### Electronic permittivity, formation energy and birefringence for a set of crystals of space group R32

We calculated the electronic permittivity, formation energy and birefringence of 6 crystals of space group R32 with PBE. The runs were done in VASP. The table shows the results.

```
crystal     electronic relative permittivity  formation energy (eV/atom)  birefringence, extraordinary less ordinary index
BaAl2B2O7                               2.50                       -2.87                                             -0.08
RbBe2BO3F2                              2.19                       -2.85                                             -0.08
KBe2BO3F2                               2.16                       -2.85                                             -0.09
MgSnO3                                  4.02                       -2.08                                              0.02
ScAl5N6                                 5.28                       -1.34                                              0.14
SnO2                                    2.65                       -1.28                                              0.07
```

Crystals with a higher birefringence mostly have a higher formation energy. The tendency does not hold for BaAl2B2O7 and KBe2BO3F2. The birefringence of BaAl2B2O7 is higher (-0.08, against -0.09 for KBe2BO3F2). Its formation energy is lower (-2.87 eV/atom, against -2.85 eV/atom). Among the crystals, 3 contain boron. On average, their formation energy is -2.86 eV/atom. The remaining crystals average -1.57 eV/atom.